**Table of density, formation energy and mean nearest-neighbour distance for crystals that contain iron**

Calculations with PET-OMat-S in UPET provided the density, formation energy and mean nearest-neighbour distance of the 13 crystals that contain iron listed here. Mean atomic masses are obtained from the chemical formula, not from the calculations.

| crystal | density (g/cm³) | formation energy (eV/atom) | mean nearest-neighbour distance (Å) | mean atomic mass (u) |
|---|---|---|---|---|
| CrFeB2 (Pmc2_1) | 6.52 | -0.408 | 1.964 | 32.37 |
| Fe2CS (Pmc2_1) | 6.44 | 0.046 | 1.974 | 38.94 |
| MnFe2Ni8Pd (P4mm) | 8.93 | -0.089 | 2.505 | 61.88 |
| FeNiB2 (I-4m2) | 7.09 | -0.307 | 1.957 | 34.04 |
| Fe2Co3Ni2Pd (Pmm2) | 9.12 | -0.018 | 2.497 | 64.04 |
| Fe3Ni2 (R-3m) | 8.27 | 0.046 | 2.418 | 56.98 |
| Fe2CuPd (P3m1) | 9.06 | 0.091 | 2.590 | 70.41 |
| FeSb2 (I4/mcm) | 8.28 | 0.154 | 2.807 | 99.79 |
| Fe7Co6Ni (P2/m) | 8.30 | -0.036 | 2.457 | 57.37 |
| FeBiI (Pmn2_1) | 8.83 | 0.160 | 2.644 | 130.58 |
| MnFe3 (R-3m) | 8.26 | 0.055 | 2.438 | 55.62 |
| Fe3Co2Pt (Cmmm) | 10.69 | -0.054 | 2.494 | 80.08 |
| FeCoSi2 (P2_1) | 6.49 | -0.557 | 2.288 | 42.74 |

FeBiI shows the highest formation energy in the table, 0.160 eV/atom, while FeCoSi2 shows the lowest, -0.557 eV/atom. The formation energy and the mean nearest-neighbour distance tend to rise together: a higher formation energy usually comes with a larger mean nearest-neighbour distance. Fe2CS does not follow this tendency: its formation energy is higher than that of MnFe2Ni8Pd (0.046 eV/atom compared with -0.089 eV/atom), yet its mean nearest-neighbour distance is smaller (1.974 Å compared with 2.505 Å).